**Calculated maximum shift of a host atom and defect formation energy of titanium vacancies in crystals that contain oxygen**

In this exercise we work with 11 titanium vacancies in crystals that contain oxygen, whose maximum shift of a host atom and defect formation energy were computed at the PBE level in the unnamed plane-wave code.

```
crystal       crystal structure                                                                 defect  max. shift of a host atom (Å)  defect formation energy (eV)
Ba4Ti2PtO10                Cmce                                           Ti vacancy, cell of 33 atoms                          0.615                         12.28
Ba2SrTi3O9                 P4mm                             Ti vacancy (site 1 of 3), cell of 29 atoms                          0.213                         14.32
Ti3GeO8                    P2/m                             Ti vacancy (site 1 of 2), cell of 47 atoms                          0.198                         14.20
ZrTi3O8                    C222                             Ti vacancy (site 1 of 2), cell of 35 atoms                          1.405                         13.39
KLaTi2O6                 P4/mmm                                           Ti vacancy, cell of 39 atoms                          0.214                         14.41
ZrTi2Pb3O9                 P4mm                             Ti vacancy (site 2 of 2), cell of 29 atoms                          0.944                         12.78
TiO2                       C2/m                             Ti vacancy (5-fold site), cell of 35 atoms                          1.229                          4.14
Ba2ZrTiO6                 Fm-3m                                           Ti vacancy, cell of 39 atoms                          0.129                         14.94
BaTi2PbO6                  Imm2                                           Ti vacancy, cell of 29 atoms                          0.977                         12.30
BaTiO3                     Cmm2  Ti vacancy, +2.4% biaxial strain in the (110) plane, cell of 29 atoms                          0.470                         13.44
La4Ti5Te3O24                 P1                             Ti vacancy (site 1 of 5), cell of 35 atoms                          0.581                         11.14
```

At the top of the range stands the Ti vacancy in Ba2ZrTiO6, with a defect formation energy of 14.94 eV. At the bottom stands the Ti vacancy in TiO2, with 4.14 eV. Next, set defect formation energy against maximum shift of a host atom. On the whole, the crystals with a higher defect formation energy are those with a smaller maximum shift of a host atom. Against the tendency, the Ti vacancy in ZrTi3O8 combines a higher defect formation energy than the Ti vacancy in La4Ti5Te3O24 (13.39 eV against 11.14 eV) with a maximum shift of a host atom that is larger (1.405 Å against 0.581 Å). Similar defect formation energy does not guarantee similar maximum shift of a host atom, as the Ti vacancy in ZrTi3O8 (13.39 eV, 1.405 Å) and the Ti vacancy in BaTiO3 (13.44 eV, 0.470 Å) show.

Defect energies are given for neutral defects, with atoms exchanged with the pure elements.